Maximum zone-centre phonon frequency without LO shift and band gap of crystals of two elements

This table covers maximum zone-centre phonon frequency without LO shift and band gap for 19 crystals of two elements. The numbers come from calculations. They were run in the unnamed plane-wave code with r2SCAN+D3(BJ)-ATM. The mean atomic mass is not a calculated result. It follows from the formula.

| crystal | structure | max. phonon at Γ, no LO shift (cm⁻¹) | band gap (eV) | mean atomic mass (u) |
|---|---|---|---|---|
| SiO2 | rutile | 964 | 6.6 | 20.0 |
| CaCl2 | R-3m | 237 | 5.8 | 37.0 |
| MgS | P6_3mc | 408 | 4.2 | 28.2 |
| SnO2 | I-42d | 826 | 2.9 | 50.2 |
| LiO | P6_3/mmc | 842 | 2.9 | 11.5 |
| CaC2 | C2/m | 1938 | 2.6 | 21.4 |
| GeO2 | rutile | 861 | 2.6 | 34.9 |
| BaC2 | C2/m | 1905 | 2.4 | 53.8 |
| Ga2S3 | Cc | 408 | 2.4 | 47.1 |
| Rb2Se | antifluorite | 105 | 2.2 | 83.3 |
| ZnTe | zinc blende | 180 | 1.9 | 96.5 |
| SnS2 | CdI2 type | 345 | 1.8 | 60.9 |
| AlS | P6_3mc | 504 | 1.8 | 29.5 |
| BAs | zinc blende | 703 | 1.4 | 42.9 |
| InS | P6_3mc | 295 | 1.3 | 73.4 |
| HfS2 | P2_1/c | 408 | 1.2 | 80.9 |
| InSe | P6_3/mmc | 228 | 0.9 | 96.9 |
| LiAl3 | Cu3Au type | 386 | 0.0 | 22.0 |
| TaS2 | P6_3/mmc | 406 | 0.0 | 81.7 |

The mean atomic mass and the maximum zone-centre phonon frequency without LO shift tend to move in opposite directions. A higher mean atomic mass usually comes with a lower maximum zone-centre phonon frequency without LO shift. An exception is BaC2 compared with LiAl3. Its mean atomic mass is higher: 53.8 u versus 22.0 u. Its maximum zone-centre phonon frequency without LO shift is higher: 1905 cm⁻¹ versus 386 cm⁻¹. The top value of the maximum zone-centre phonon frequency without LO shift belongs to CaC2: 1938 cm⁻¹. The bottom value belongs to Rb2Se: 105 cm⁻¹.